For each of 13 crystals that contain aluminium, the minimum optical phonon frequency, formation energy, bulk modulus and elastic constant C13 were calculated with SevenNet-0 in SevenNet and entered in the table below.

```json
[
  {"crystal": "Al4SbPN2 (P3m1)", "min. optical phonon at Γ (cm⁻¹)": 34.12, "formation energy (eV/atom)": -0.574, "bulk modulus (GPa)": 75.55, "C13 (GPa)": 65.5},
  {"crystal": "SmMn2AlAs (I4mm)", "min. optical phonon at Γ (cm⁻¹)": 103.54, "formation energy (eV/atom)": -0.484, "bulk modulus (GPa)": 78.42, "C13 (GPa)": 57.5},
  {"crystal": "YScAl2O6 (R3)", "min. optical phonon at Γ (cm⁻¹)": 146.90, "formation energy (eV/atom)": -3.282, "bulk modulus (GPa)": 172.66, "C13 (GPa)": 94.1},
  {"crystal": "Al6CoNi2 (I4/mmm)", "min. optical phonon at Γ (cm⁻¹)": 104.06, "formation energy (eV/atom)": -0.492, "bulk modulus (GPa)": 130.71, "C13 (GPa)": 98.6},
  {"crystal": "ZnCrAlFe (P4mm)", "min. optical phonon at Γ (cm⁻¹)": 116.74, "formation energy (eV/atom)": -0.074, "bulk modulus (GPa)": 114.08, "C13 (GPa)": 109.7},
  {"crystal": "Mn3Al3Co2 (P-6m2)", "min. optical phonon at Γ (cm⁻¹)": -84.61, "formation energy (eV/atom)": -0.238, "bulk modulus (GPa)": 104.38, "C13 (GPa)": 54.3},
  {"crystal": "Mn3Al3Ir2 (P-6m2)", "min. optical phonon at Γ (cm⁻¹)": -82.18, "formation energy (eV/atom)": -0.417, "bulk modulus (GPa)": 142.64, "C13 (GPa)": 82.3},
  {"crystal": "Al2RhIr (P4/mmm)", "min. optical phonon at Γ (cm⁻¹)": 85.49, "formation energy (eV/atom)": -1.020, "bulk modulus (GPa)": 218.18, "C13 (GPa)": 200.0},
  {"crystal": "AlAuTe2 (P3m1)", "min. optical phonon at Γ (cm⁻¹)": 33.79, "formation energy (eV/atom)": -0.300, "bulk modulus (GPa)": 44.37, "C13 (GPa)": 37.0},
  {"crystal": "ScMn2AlAs (I4mm)", "min. optical phonon at Γ (cm⁻¹)": 77.18, "formation energy (eV/atom)": -0.449, "bulk modulus (GPa)": 83.49, "C13 (GPa)": 61.4},
  {"crystal": "MgAlInO4 (R3m)", "min. optical phonon at Γ (cm⁻¹)": 111.44, "formation energy (eV/atom)": -2.434, "bulk modulus (GPa)": 152.65, "C13 (GPa)": 107.0},
  {"crystal": "ScAlInBiO6 (R3)", "min. optical phonon at Γ (cm⁻¹)": 76.97, "formation energy (eV/atom)": -2.217, "bulk modulus (GPa)": 118.24, "C13 (GPa)": 61.6},
  {"crystal": "AlBAsN (P3m1)", "min. optical phonon at Γ (cm⁻¹)": 160.77, "formation energy (eV/atom)": -0.543, "bulk modulus (GPa)": 141.14, "C13 (GPa)": 102.9}
]
```

The highest bulk modulus belongs to Al2RhIr (218.18 GPa) and the lowest to AlAuTe2 (44.37 GPa). The elastic constant C13 and the bulk modulus broadly go together: crystals whose elastic constant C13 is higher mostly have a higher bulk modulus. An exception is ZnCrAlFe: its elastic constant C13 is higher than that of YScAl2O6 (109.7 GPa against 94.1 GPa), yet its bulk modulus is lower (114.08 GPa against 172.66 GPa). Al4SbPN2 and Mn3Al3Co2 likewise depart from the tendency. With 65.5 GPa against 54.3 GPa, Al4SbPN2 has the higher elastic constant C13, but its bulk modulus (75.55 GPa) is lower than that of Mn3Al3Co2 (104.38 GPa). In the phonon table, imaginary frequencies are recorded as negative values. Where such a value occurs, the structure is not stable in the form given.